The effective hole mass, mean nearest-neighbour distance and band gap of crystals that contain gallium from calculation

We calculated the effective hole mass, mean nearest-neighbour distance and band gap of 7 crystals that contain gallium with PBEsol in the unnamed plane-wave code. The table collects the results.

```
crystal,structure,hole mass (mₑ),mean nearest-neighbour distance (Å),band gap (eV)
YV2GaO8,I-4,1.74,1.8000,1.866
Ga4SiSnO10,Amm2,2.54,1.8705,2.309
YAl2Ga2N5,R3m,0.65,2.1200,0.665
Al3Ga2InP6,P3m1,0.36,2.3790,1.085
Al2GaAsP2,Imm2,0.27,2.3849,1.339
AlGaIn4P6,Cm,0.17,2.4593,0.963
Al2GaInSb4,P-4m2,0.09,2.6828,0.465
```

Ga4SiSnO10 has the largest band gap in the table (2.309 eV), and Al2GaInSb4 has the smallest band gap (0.465 eV). As a tendency, a larger effective hole mass is found together with a larger band gap. Al2GaAsP2 runs against this tendency: its band gap is larger than that of YAl2Ga2N5 (1.339 eV vs. 0.665 eV), but its effective hole mass is smaller (0.27 mₑ vs. 0.65 mₑ). Crystals that contain indium (3 in the table) average 0.838 eV in band gap, the others 1.545 eV.